This table gives the defect formation energy and density of states near the Fermi level of 14 point defects in crystals that contain silicon. The values are results of calculations with PBEsol in VASP.

```
crystal    crystal structure                                                             defect  defect formation energy (eV)  DOS within 0.4 eV of the Fermi level (states/eV per atom)
CoNiSi4                 Pmmn                                Si-on-Ni antisite, cell of 24 atoms                          3.25                                                      0.285
CoNi3Si8                Pmmm                         Ni vacancy (site 2 of 2), cell of 23 atoms                          2.62                                                      0.253
Ti3TaSi4                Pmmm                                       Ta vacancy, cell of 31 atoms                          1.28                                                      0.611
ZrSi                    Pnma                                   O interstitial, cell of 33 atoms                         -2.05                                                      0.347
TiPdSi2               Pmn2_1  Ti-on-Si antisite (next to 4 Pd, 4 Si and 3 Ti), cell of 32 atoms                         -0.24                                                      0.500
Si3Sn                   C2/m                                       Sn vacancy, cell of 31 atoms                          1.21                                                      0.182
Si3GeSnC3               P3m1                         Si vacancy (next to 4 C), cell of 31 atoms                          4.20                                                      0.168
Si5Ge5Pb2               P3m1                         Ge vacancy (site 3 of 5), cell of 35 atoms                          3.05                                                      0.244
Ni3PtSi4                Amm2                        Ni vacancy (11-fold site), cell of 31 atoms                          1.87                                                      0.295
ZrPtSi2               Pmc2_1                                Pt-on-Zr antisite, cell of 32 atoms                          0.15                                                      0.424
TiWSi2                  Pmm2                                        W vacancy, cell of 31 atoms                          1.81                                                      0.517
Hf2TiSi6                C222                                       Hf vacancy, cell of 35 atoms                          4.25                                                      0.435
LaMnSi                P4/nmm                                       Si vacancy, cell of 23 atoms                          3.54                                                      0.976
ZrTi3Si8                C222                         Si vacancy (site 1 of 3), cell of 23 atoms                          2.88                                                      0.512
```

No clear connection between the density of states near the Fermi level and the defect formation energy can be seen here. On average, the defect formation energy is 0.33 eV for the 3 crystals that contain zirconium, and 2.44 eV for the rest. Of all entries, the Hf vacancy in Hf2TiSi6 has the highest defect formation energy (4.25 eV). At the other end stands the O interstitial in ZrSi, with -2.05 eV.

All defects considered here are neutral. Energies are given for atoms exchanged with the pure elements.